## Computed net spin moment per atom and Fermi velocity for a set of crystals of space group R-3m

Using FLEUR, we computed the net spin moment per atom and Fermi velocity of 12 crystals of space group R-3m at the PBEsol level. The results are listed in the table. The crystal structures used in these calculations had been relaxed beforehand with PBE.

```
crystal  net moment per atom (μB)  mean Fermi velocity (×10⁵ m/s)
AlCo                        0.339                            3.35
CoRh                        1.149                            3.48
Mn2NCl                      1.383                            2.53
CoNiO2                      0.250                            1.31
MgCoO2                      0.750                            1.27
MnZn3                       0.688                            4.10
LaNd                        2.037                            0.69
NiCu                        0.000                            3.30
FeCo2Ni                     1.605                            2.55
CoIr                        0.862                            3.97
Co2RhIr                     0.975                            3.40
CoPd                        1.087                            3.40
```

Values of the net spin moment per atom span the interval between 0.000 μB, found for NiCu, and 2.037 μB, found for LaNd. The net spin moment per atom and the Fermi velocity vary largely independently of one another in the present data.